**Crystals of space group R3m that contain oxygen: band gap and effective electron mass**

The following 9 crystals of space group R3m that contain oxygen are listed with their band gap and effective electron mass, as calculated with LDA in the program CP2K. All structures used here had previously been relaxed with r2SCAN. Mean atomic masses are given for reference. They follow from the chemical formulas and are not results of the calculations.

```
crystal    band gap (eV)  mean atomic mass (u)  electron mass (mₑ)
Zn3GaInO6          0.361                  43.3               0.114
ScZn3InO6          1.031                  41.1               0.259
Al4Cd2S7O          0.765                  40.9               0.210
Zn3AlInO6          0.550                  39.4               0.171
CaZnO2             2.215                  34.4               0.375
MgAlInO4           2.503                  32.9               0.303
ScGe3H3O6          1.909                  27.8               0.835
ScAlMgO4           4.254                  22.9               0.432
ScH3C3O6           3.461                  13.8               1.206
```

The largest effective electron mass in the table belongs to ScH3C3O6 (1.206 mₑ), the smallest to Zn3GaInO6 (0.114 mₑ). On the whole, the crystals whose mean atomic mass is higher are those whose effective electron mass is smaller. The trend does not hold everywhere. Compared with Zn3AlInO6, ScZn3InO6 has a higher mean atomic mass (41.1 u against 39.4 u), but its effective electron mass is larger (0.259 mₑ against 0.171 mₑ).